# Computed mean nearest-neighbour distance and maximum zone-centre phonon frequency without LO shift for a set of crystals of space group Amm2

For 18 crystals of space group Amm2, the mean nearest-neighbour distance and maximum zone-centre phonon frequency without LO shift were calculated with PET-OMat-S in UPET 0.3.1 and are given in the table. The mean atomic mass is not a calculated result. It follows from the formula.

| crystal | mean nearest-neighbour distance (Å) | mean atomic mass (u) | max. phonon at Γ, no LO shift (cm⁻¹) |
|---|---|---|---|
| MgV2GeO8 | 1.787 | 27.2 | 878 |
| RbZr2FeO6 | 2.087 | 42.0 | 775 |
| ZrGeO3 | 1.960 | 42.4 | 595 |
| NbFeSn2O6 | 1.991 | 48.2 | 690 |
| Cr2WB3 | 2.002 | 53.4 | 856 |
| Mg5Ag3 | 2.855 | 55.6 | 257 |
| Mn2Fe5Ni | 2.438 | 56.0 | 304 |
| Zr3TiN2 | 2.191 | 58.3 | 508 |
| Co7Cu3 | 2.473 | 60.3 | 279 |
| Na2Ta2P3Cl3 | 2.597 | 60.7 | 345 |
| TiNbAl3RhRu4 | 2.585 | 72.9 | 331 |
| TaNbN2 | 2.234 | 75.5 | 598 |
| Co3NiSn2 | 2.594 | 78.8 | 236 |
| Hf2MnAl2Mo | 2.689 | 93.6 | 445 |
| KHf2InSe6 | 2.710 | 98.5 | 251 |
| AuBiS2 | 2.695 | 117.5 | 223 |
| Ni2Ir4Ge3 | 2.509 | 122.7 | 267 |
| Au3Pd3Sn2 | 2.837 | 143.4 | 157 |

- Mean nearest-neighbour distance ranges from 1.787 Å for MgV2GeO8 to 2.855 Å for Mg5Ag3.
- Crystals with a larger mean nearest-neighbour distance mostly have a lower maximum zone-centre phonon frequency without LO shift.
- Compare Hf2MnAl2Mo with Co7Cu3: mean nearest-neighbour distance 2.689 Å against 2.473 Å, maximum zone-centre phonon frequency without LO shift 445 cm⁻¹ against 279 cm⁻¹. The mean nearest-neighbour distance of Hf2MnAl2Mo is larger, yet its maximum zone-centre phonon frequency without LO shift is higher.